## Debye temperature and elastic constant C11 of crystals of space group P4/mmm

Below are the Debye temperature and elastic constant C11 for 18 crystals of space group P4/mmm. I computed every value with PET-OMat-S in UPET 0.3.1.

```
crystal,elastic Debye temperature (K),C11 (GPa)
SrCaO2,507.72,174.20
CaFe2PbO6,500.60,224.11
NbAlPb2O6,481.20,304.97
K3Bi2SbO9,463.83,234.56
Ti4Co4NiRu,450.52,258.59
Mn2Ni9Pt,434.25,251.72
Ti3Ru2Mo,405.51,326.50
MnAlInNi,381.57,179.55
Al4GaIr5,352.60,308.75
VCu3,350.35,243.16
Fe2Ni2Pd5Si,337.14,223.65
Ni2PdRuSi8,332.15,170.48
HfTaSi2,283.02,198.23
Y2CoAg,261.27,122.77
Ba2MnHgO4,221.03,131.40
SrLi4Se2I2,196.17,43.55
InNiAu2,187.60,154.71
InNi2Sb,148.12,115.37
```

I get the lowest elastic constant C11 for SrLi4Se2I2 (43.55 GPa) and the highest elastic constant C11 for Ti3Ru2Mo (326.50 GPa). I see a tendency for the Debye temperature to be higher where the elastic constant C11 is higher. I note Al4GaIr5 as an exception. Against SrCaO2, it has the higher elastic constant C11 (308.75 GPa against 174.20 GPa), while its Debye temperature is lower (352.60 K against 507.72 K). The 3 crystals that contain aluminium have a mean elastic constant C11 of 264.42 GPa, the others one of 191.53 GPa. CaFe2PbO6 and Fe2Ni2Pd5Si have nearly the same elastic constant C11 (224.11 GPa and 223.65 GPa), but clearly different Debye temperatures (500.60 K and 337.14 K).